Lattice parameter a and density of crystals of space group P-3m1 that contain germanium

Below are 9 crystals of space group P-3m1 that contain germanium. For each, the table gives lattice parameter a and density, calculated with PBE in Quantum ESPRESSO.

```
crystal     a (Å)  density (g/cm³)
SiGe       3.9623            3.808
SrAl2Ge2   4.2613            4.045
YAl2Ge2    4.2879            4.544
Ge2PbS3    3.9641            5.576
Zr2GeO6    3.5686            6.099
Ge2PbSe3   4.1184            6.521
Ge2PbTe3   4.3607            6.833
Au2Ge2Te5  4.2168            8.304
ZnPtGe2    4.0871            9.018
```

Of all the crystals here, Ge2PbTe3 has the largest lattice parameter a. Its value is 4.3607 Å. The smallest lattice parameter a is that of Zr2GeO6, 3.5686 Å. In this table, density and lattice parameter a show no clear relation. Replace one element by the next one down its group: Ge2PbS3 3.9641 Å, Ge2PbSe3 4.1184 Å, Ge2PbTe3 4.3607 Å. Each step raises the lattice parameter a.